Table of density, elastic constant C11 and shear modulus for crystals that contain tellurium

Calculations with PBE, performed in CP2K 2026.2, yield the density, elastic constant C11 and shear modulus of the 16 crystals that contain tellurium listed below.

| crystal | structure | density (g/cm³) | C11 (GPa) | shear modulus (GPa) |
|---|---|---|---|---|
| TiOsTe | half-Heusler | 10.2 | 241 | 59 |
| Bi2TeO2 | I4/mmm | 9.0 | 130 | 32 |
| CdPbTeSe | R3m | 7.4 | 67 | 19 |
| ZrWTe8 | P422 | 6.9 | 70 | 19 |
| GaAuTe2 | R3m | 6.7 | 65 | 12 |
| CdHg2Te2Se | P3m1 | 6.7 | 57 | 13 |
| ScAuTe2 | R3m | 6.2 | 38 | 5 |
| Ge2TeSe | R-3m | 5.8 | 108 | 43 |
| TeO2 | rutile | 5.8 | 162 | 48 |
| ZnCd2Te3 | P3m1 | 5.4 | 59 | 15 |
| NbTeF2 | P4/mmm | 4.6 | 196 | 34 |
| SrTe2 | Pa-3 | 4.6 | 44 | 9 |
| Cs2TeI6 | Fm-3m | 4.3 | 11 | 4 |
| SrLi3AlTe4 | P-43m | 3.8 | 49 | 9 |
| CsLiTeO4 | I-4 | 3.6 | 45 | 11 |
| MgTe | zinc blende | 3.6 | 43 | 16 |

With respect to the shear modulus, the extremes are TiOsTe at 59 GPa and Cs2TeI6 at 4 GPa. The elastic constant C11 and the shear modulus tend to rise together across the table. An exception is GaAuTe2 compared with MgTe. Although GaAuTe2 has the higher elastic constant C11, 65 GPa against 43 GPa, its shear modulus of 12 GPa is lower than the 16 GPa of MgTe. Measured volumes are usually a little smaller than those from PBE, and measured densities accordingly a little higher.